Survey of mean nearest-neighbour distance, surface energy and work function across films that contain germanium

This section reports calculated mean nearest-neighbour distance, surface energy and work function for 6 films that contain germanium. All values come from PBE calculations carried out in VASP 6.6.1.

```
crystal       crystal structure    film  mean nearest-neighbour distance (Å)  surface energy (J/m²)  work function (eV)
NiGe(010)                  Pnma   6.9 Å                                2.348                   1.40                 4.5
W2Si3Ge(010)               Amm2   9.2 Å                                2.541                   2.05                 4.4
GePb(110)           zinc blende   9.1 Å                                2.785                   0.48                 4.3
YTlGe(010)                 Cmcm  10.3 Å                                2.950                   0.87                 3.3
GeSn(11-20)           NiAs type   8.2 Å                                2.828                   0.47                 4.4
Co2SiGe(001)               P2_1  13.6 Å                                2.312                   1.81                 4.5
```

On balance, a larger mean nearest-neighbour distance goes with a smaller work function in this set. An exception is GeSn(11-20) compared with GePb(110): although the mean nearest-neighbour distance of GeSn(11-20) is larger (2.828 Å against 2.785 Å), its work function is larger (4.4 eV against 4.3 eV).